### Table of minimum optical phonon frequency and Poisson's ratio for crystals that contain titanium

For 9 crystals that contain titanium, this entry gives minimum optical phonon frequency and Poisson's ratio as obtained from PET-OMAD-S calculations in UPET 0.3.1.

\begin{tabular}{lrrr}
\hline
crystal & structure & min. optical phonon at Γ (cm⁻¹) & Poisson's ratio \\
\hline
TiNb2N3 & Cmcm & 167.8 & 0.27 \\
TiTaWC3 & I4mm & 103.7 & 0.27 \\
HfTiNbN3 & P3m1 & 121.7 & 0.28 \\
ZrTiGe2 & P-6m2 & 194.5 & 0.28 \\
Na2TiWO6 & R3 & 68.6 & 0.32 \\
HfTiWN3 & P3m1 & 101.9 & 0.35 \\
TiAl4Cu & P4/nmm & 89.8 & 0.35 \\
Ti4W5 & P-3m1 & 60.6 & 0.41 \\
TiTa & Cmmm & 15.0 & 0.44 \\
\hline
\end{tabular}

ZrTiGe2 shows the highest minimum optical phonon frequency in the table (194.5 cm⁻¹), while TiTa shows the lowest (15.0 cm⁻¹). A higher Poisson's ratio goes, on the whole, with a lower minimum optical phonon frequency. Compared with TiTaWC3, ZrTiGe2 has a higher Poisson's ratio, 0.28 against 0.27. Even so, its minimum optical phonon frequency of 194.5 cm⁻¹ is higher than that of TiTaWC3, 103.7 cm⁻¹.